A table of 7 films that contain lead is given below, with the electron affinity and band gap of each. These quantities were computed with LDA, and GPAW was used for the calculations. Before these calculations, the crystal structures had been relaxed with rev-vdW-DF2.

```
crystal                           film  electron affinity (eV)  band gap (eV)
ZnPbS2(110)     8 Å, Zn at the surface                   5.425           0.36
GePbS2(110)     8 Å, Ge at the surface                   4.773           0.76
PbSe(110)      13 Å, Pb at the surface                   4.188           0.77
PbSnS2(110)    12 Å, Pb at the surface                   3.493           0.92
Pb2BrCl3(001)   9 Å, Br at the surface                   3.536           2.98
PbCl2(001)      9 Å, Cl at the surface                   3.466           3.22
Pb2Cl3F(001)     9 Å, F at the surface                   2.719           3.69
```

Of all crystals in the table, ZnPbS2(110) has the largest electron affinity, 5.425 eV, while Pb2Cl3F(001) has the smallest electron affinity, 2.719 eV. As a rule, crystals with a larger band gap are seen to have a smaller electron affinity, although there are exceptions. Not all crystals follow the trend, as Pb2BrCl3(001) and PbSnS2(110) show. The band gap is larger for Pb2BrCl3(001) (2.98 eV versus 0.92 eV), but the electron affinity of Pb2BrCl3(001), 3.536 eV, is larger than that of PbSnS2(110), 3.493 eV. The 3 crystals that contain chlorine have a mean electron affinity of 3.240 eV. For the others, a mean of 4.470 eV is found.